**Minimum direct gap and effective hole mass for a set of crystals that contain cadmium**

For 6 crystals that contain cadmium, the minimum direct gap and effective hole mass were calculated in VASP 6.6.1 at the mTASK level and are listed below. All geometries come from an earlier relaxation with HSE06. Mean atomic mass in the table comes from the chemical formula, not from the calculations.

| crystal | minimum direct gap (eV) | hole mass (mₑ) | mean atomic mass (u) |
|---|---|---|---|
| CdCuAgSiTe4 (I-4) | 1.2 | 0.285 | 103 |
| Cd2Sn2AsP3 (C2) | 1.2 | 0.193 | 79 |
| CdTe (wurtzite) | 2.1 | 0.289 | 120 |
| Cd2Si2AsP3 (C2) | 2.3 | 0.311 | 56 |
| CdSiP2 (I-42d) | 2.3 | 0.351 | 51 |
| CdS (zinc blende) | 2.9 | 0.443 | 72 |

With an effective hole mass of 0.285 mₑ for CdCuAgSiTe4 and 0.289 mₑ for CdTe, the two are close in effective hole mass. Their minimum direct gaps, 1.2 eV and 2.1 eV, are not. As a general tendency, a larger effective hole mass goes with a larger minimum direct gap in this table.